The following table gives calculated work function and surface energy for 9 films that contain gold. The calculations used PBE and were carried out with Quantum ESPRESSO 7.5.

| crystal | crystal structure | film | work function (eV) | surface energy (J/m²) |
|---|---|---|---|---|
| In8CuAu(010) | C222 | 12.2 Å | 3.950 | 0.4 |
| NiAuSn8(010) | C222 | 17.5 Å | 4.039 | 0.3 |
| GaAu(010) | Pnma | 3.7 Å | 4.549 | 0.7 |
| ScAu2(001) | I4/mmm | 4.4 Å | 4.633 | 1.2 |
| TiAu3(100) | I4/mmm | 6.4 Å | 4.767 | 1.2 |
| ZnAu(110) | CsCl type | 11.2 Å | 4.843 | 0.7 |
| CuAu6(11-20) | R-3m | 7.3 Å | 4.989 | 1.0 |
| Ni2AuIr(110) | Pmmm | 6.5 Å | 5.198 | 1.6 |
| AuPt3(111) | Cu3Au type | 9.3 Å | 5.602 | 1.2 |

The surface energy and the work function broadly increase together: where the surface energy is higher, the work function is usually larger. The tendency does not hold for ScAu2(001) and ZnAu(110). Although the surface energy of ScAu2(001) is higher (1.2 J/m² compared with 0.7 J/m²), its work function, 4.633 eV, is smaller than that of ZnAu(110), 4.843 eV. A second departure from the tendency appears in the comparison of TiAu3(100) with CuAu6(11-20). Here TiAu3(100) has the higher surface energy (1.2 J/m² versus 1.0 J/m²), whereas its work function, 4.767 eV, is smaller than the 4.989 eV computed for CuAu6(11-20). Ni2AuIr(110) shows the highest surface energy in the set, 1.6 J/m², while NiAuSn8(010) shows the lowest, 0.3 J/m².